# Calculated maximum zone-centre phonon frequency without LO shift, formation energy, volume per atom and minimum optical phonon frequency for crystals of space group P6_3/mmc

Below are the maximum zone-centre phonon frequency without LO shift, formation energy, volume per atom and minimum optical phonon frequency of 11 crystals of space group P6_3/mmc. Each value was computed with PET-OMAD-S in UPET.

```
crystal   max. phonon at Γ, no LO shift (cm⁻¹)  formation energy (eV/atom)  volume per atom (Å³)  min. optical phonon at Γ (cm⁻¹)
Sc2Si                                    321.5                       −0.63                18.313                           151.73
Li2CuP                                   438.0                       −0.58                13.120                           −92.20
Ti3Al3C5                                 931.9                       −0.51                10.537                            73.12
TaC                                      687.0                       −0.47                12.921                           147.10
ScAl3C3                                  778.9                       −0.38                11.507                            83.66
Ti2GaSi                                  444.3                       −0.33                16.470                            86.74
AlCN2                                   1878.1                       −0.26                 8.869                           197.81
VZn3N3                                   847.1                       −0.24                11.886                            83.68
K3P                                      166.7                       −0.22                34.139                            56.92
LiAlGa                                   363.8                       −0.18                16.284                            31.46
InBC                                     971.5                        0.42                12.276                          −116.44
```

In most of the table, where the maximum zone-centre phonon frequency without LO shift is higher, the volume per atom is smaller. The tendency does not hold for InBC and ScAl3C3. The maximum zone-centre phonon frequency without LO shift of InBC, 971.5 cm⁻¹, is higher than that of ScAl3C3, 778.9 cm⁻¹, but its volume per atom, 12.276 Å³, is larger than the 11.507 Å³ of ScAl3C3. K3P has the largest volume per atom in the table (34.139 Å³). The smallest volume per atom is found for AlCN2 (8.869 Å³). By convention, the table reports imaginary phonon frequencies as negative numbers. Any such value means that this form of the structure is not stable.